**Calculated values of band gap on the k-point mesh and net spin moment per atom across crystals that contain sodium**

The table below lists the band gap on the k-point mesh and net spin moment per atom of 9 crystals that contain sodium, calculated with r2SCAN in VASP. These calculations start from structures that had already been relaxed with PBE+U. A gap below 0.1 eV counts as zero.

```
crystal     structure  gap on the k-point mesh (eV)  net moment per atom (μB)
CsNa2Mn2F7     I4/mmm                           3.3                     0.000
KNaNiO2          Cccm                           0.8                     0.001
Na5NiF8          C2/m                           0.0                     0.214
Na2GaCoF7        Imma                           1.7                     0.273
Na4Ni2O5         Fddd                           1.0                     0.000
Na3Li5CrO6     P6_3cm                           1.9                     0.133
Na8Ni5O10          Cm                           0.2                     0.087
NaFeAg2O3    P4_2/mnm                           0.7                     0.000
NaCrTl2F6       Fm-3m                           3.1                     0.300
```

For the 5 entries that contain oxygen, the mean net spin moment per atom comes to 0.044 μB. For all other entries it is 0.197 μB. Within this set, knowing the band gap on the k-point mesh of a crystal says little about its net spin moment per atom.